**Calculated maximum gap near the Fermi level and distance to the site's neighbours of point defects in crystals that contain antimony**

Listed in this table are 9 point defects in crystals that contain antimony, together with their maximum gap near the Fermi level and distance to the site's neighbours. All values were calculated with PBEsol using GPAW.

```
crystal     crystal structure                             defect  max. gap near the Fermi level (eV)  mean distance to neighbours (Å)
Ga3SbAs2                   Cm                           8.33% Be                                 0.2                           2.3259
Pt4SbP7                    R3                           7.14% Sn                                 0.4                           2.5550
YPtSb            half-Heusler                             25% Ge                                 0.5                           2.7775
BiSb3Te3S3                  –  Mg-doped, sheet, cell of 20 atoms                                 0.6                           2.7814
SnSb2Te4                    –                       25% P, sheet                                 0.4                           2.8074
Sb2Te2Se                    –                      25% As, sheet                                 0.6                           2.9553
Sb4AsTe4Br                  –                    12.5% Mg, sheet                                 0.7                           2.9916
GeSb2Te4                    –                    6.25% Br, sheet                                 0.6                           3.0266
ScBi2SbTe6                  –  Ga-doped, sheet, cell of 20 atoms                                 0.7                           3.0823
```

Crystals with a larger distance to the site's neighbours tend, on the whole, to have a larger maximum gap near the Fermi level as well. The tendency does not hold for SnSb2Te4 with 25% P and YPtSb with 25% Ge. With a distance to the site's neighbours of 2.8074 Å, SnSb2Te4 with 25% P lies above YPtSb with 25% Ge at 2.7775 Å, yet the maximum gap near the Fermi level of SnSb2Te4 with 25% P is smaller, with 0.4 eV against 0.5 eV. The distance to the site's neighbours ranges from 2.3259 Å for Ga3SbAs2 with 8.33% Be to 3.0823 Å for Ga-doped ScBi2SbTe6.